Point defects in crystals that contain germanium compared by outward shift of the neighbours and maximum shift of a host atom

The table lists the outward shift of the neighbours and maximum shift of a host atom of 18 point defects in crystals that contain germanium. All values were calculated with PET-MAD-S 1.6 in UPET 0.3.1.

| crystal | crystal structure | defect | mean outward shift of neighbours (Å) | max. shift of a host atom (Å) |
|---|---|---|---|---|
| Ge3N4 | Fd-3m | N vacancy, cell of 27 atoms | 0.048 | 0.190 |
| VWSi2Ge2 | Amm2 | Si-on-W antisite, cell of 36 atoms | 0.047 | 0.067 |
| Si7Ge3 | Cm | Ge-on-Si antisite (site 7 of 7), cell of 30 atoms | 0.039 | 0.042 |
| Si4GeC3 | P-43m | Si-on-Ge antisite, cell of 32 atoms | −0.019 | 0.019 |
| Pd5GeSn | P4/mmm | Pd vacancy (12-fold site), cell of 27 atoms | −0.030 | 0.038 |
| Ge2Se3S | C2 | S-on-Se antisite (site 2 of 2), cell of 48 atoms | −0.042 | 0.076 |
| Si3Ge5 | P-43m | Si-on-Ge antisite (next to 4 Ge), cell of 32 atoms | −0.044 | 0.044 |
| BaAlGe | P-6m2 | Al vacancy, cell of 23 atoms | −0.060 | 0.145 |
| Si2GeSnC2 | P3m1 | C vacancy (next to 3 Si and 1 Sn), cell of 23 atoms | −0.077 | 0.590 |
| Pd6Si2Ge | P-62m | Pd vacancy (4-fold site), cell of 26 atoms | −0.111 | 0.255 |
| Ge7Sn5 | C2 | Ge-on-Sn antisite (site 2 of 3), cell of 24 atoms | −0.124 | 0.216 |
| SiGeC | Imm2 | C vacancy (next to 2 Ge and 2 Si), cell of 29 atoms | −0.128 | 0.242 |
| Si3Ge2C | I-4m2 | C-on-Si antisite (next to 4 Ge), cell of 30 atoms | −0.273 | 0.273 |
| SiGe7 | R3 | Si vacancy, cell of 31 atoms | −0.349 | 1.109 |
| SiGe2Sn | P-4m2 | Sn vacancy, cell of 31 atoms | −0.407 | 0.556 |
| Si4GeSn3 | P-43m | Sn vacancy, cell of 31 atoms | −0.472 | 0.504 |
| Ge3Sn | R3m | Sn vacancy, cell of 27 atoms | −0.502 | 0.590 |
| Ge2SnPb2C | P3m1 | Sn vacancy, cell of 23 atoms | −2.746 | 2.746 |

A trend links the two properties. When the outward shift of the neighbours is larger, the maximum shift of a host atom is usually smaller. The N vacancy in Ge3N4 and the Pd vacancy in Pd5GeSn go against this trend. The outward shift of the neighbours of the N vacancy in Ge3N4 is larger (0.048 Å against −0.030 Å). Yet its maximum shift of a host atom is larger: 0.190 Å against 0.038 Å. Another exception involves the C vacancy in Si2GeSnC2 and the C-on-Si antisite in Si3Ge2C. The C vacancy in Si2GeSnC2 has the larger outward shift of the neighbours, with −0.077 Å compared with −0.273 Å for the C-on-Si antisite in Si3Ge2C. Even so, its maximum shift of a host atom of 0.590 Å is larger than the 0.273 Å of the C-on-Si antisite in Si3Ge2C.